**Band gaps computed for crystals that contain silver**

We calculate the band gaps of 12 crystals that contain silver with PW91 in GPAW, and the following table reports the results. The crystal structures used here come from an earlier relaxation with PBE. Unlike the other columns, the mean atomic mass requires no calculation, since the formula determines it.

| crystal | mean atomic mass (u) | band gap (eV) |
|---|---|---|
| Ag4Bi (Ccce) | 128.1 | 0.000 |
| AgI (rock salt) | 117.4 | 0.811 |
| InAg2 (P6_3/mmc) | 110.2 | 0.000 |
| Cu3Ag3Sn2 (Pm) | 94.0 | 0.000 |
| AgBr (rock salt) | 93.9 | 0.649 |
| LiAgSn2 (P-3m1) | 88.1 | 0.000 |
| Ag2S (Pn-3m) | 82.6 | 1.526 |
| HfAg2WS6 (R3) | 77.0 | 0.270 |
| AgCl (rock salt) | 71.7 | 0.886 |
| Ag2WSnS6 (R3) | 71.1 | 0.000 |
| CuAgS (Pnma) | 67.8 | 0.543 |
| GaAgO2 (P6_3/mmc) | 52.4 | 0.578 |

Knowing the mean atomic mass of a crystal in this table tells little about its band gap.

With PW91, calculated band gaps typically fall below the measured values.